### Screening results: change in volume per atom and substitution energy for point defects in crystals that contain platinum

The table below lists the change in volume per atom and substitution energy of 9 point defects in crystals that contain platinum, all calculated with PBEsol in VASP.

```
crystal  crystal structure                      defect  change in volume (%)  substitution energy (eV)
NdPt2          cubic Laves   Y-doped, cell of 24 atoms                  -0.3                    -0.200
GdPtBi        half-Heusler  Sn-doped, cell of 24 atoms                  -0.4                    -0.105
BaPtSi3               I4mm  Sr-doped, cell of 25 atoms                  -1.0                    -0.092
Pd2Pt                P-3m1  Co-doped, cell of 27 atoms                  -0.8                     0.192
SrPt2          cubic Laves  Ba-doped, cell of 24 atoms                   0.7                     0.238
LiSc2Pt            Heusler   Y-doped, cell of 32 atoms                   1.3                     0.291
PdPtS2                Pmm2  Bi-doped, cell of 32 atoms                   3.2                     0.716
Al2Pt         antifluorite  Zn-doped, cell of 24 atoms                  -0.1                     0.861
Pt2Si                 P31m  Sb-doped, cell of 27 atoms                   3.0                     2.159
```

There is a general tendency for a larger change in volume per atom to come with a higher substitution energy, with some exceptions. Not every crystal fits, though. Sr-doped BaPtSi3 has a substitution energy of -0.092 eV against -0.200 eV for Y-doped NdPt2, but its change in volume per atom, at -1.0 %, is smaller than the -0.3 % of Y-doped NdPt2. The largest change in volume per atom belongs to Bi-doped PdPtS2 and the smallest change in volume per atom to Sr-doped BaPtSi3, with 3.2 % and -1.0 % respectively.

The defects are neutral, and their energies refer to atoms exchanged with the pure elements.